Films that contain carbon: calculated density of states near the Fermi level and work function

Calculations with vdW-DF-cx, run in SIESTA 5.4.2, gave the density of states near the Fermi level and work function of 11 films that contain carbon, which are listed in the table. Structural relaxation had been carried out earlier with PBE, and the relaxed structures were used as given.

| crystal | crystal structure | film | DOS within 0.2 eV of the Fermi level (states/eV per atom) | work function (eV) |
|---|---|---|---|---|
| LaNiC2(010) | Amm2 | 4.6 Å | 0.8 | 2.96 |
| WMoC(010) | P2_12_12 | 7.8 Å | 0.7 | 3.48 |
| TaNbTeC(100) | Imm2 | 8.0 Å | 0.5 | 4.23 |
| ZrTiCS(11-20) | R3m | 8.4 Å | 0.5 | 3.21 |
| Hf2InC(10-10) | P6_3/mmc | 14.4 Å | 0.5 | 3.17 |
| TaNbC2(10-10) | R-3m | 4.6 Å | 0.5 | 4.25 |
| TaC(110) | rock salt | 11.1 Å | 0.4 | 4.02 |
| Zr2HfCN2(001) | Immm | 9.8 Å | 0.4 | 2.14 |
| ZrTa2C3(001) | Immm | 19.3 Å | 0.3 | 4.13 |
| Hf5CN4(110) | I4/m | 5.1 Å | 0.2 | 2.41 |
| Al4SiC2(11-20) | R-3m | 5.3 Å | 0.1 | 4.15 |

TaNbC2(10-10) gave the largest work function of all the crystals listed (4.25 eV), and Zr2HfCN2(001) gave the smallest work function (2.14 eV). The work function did not follow the density of states near the Fermi level in any clear way across these crystals.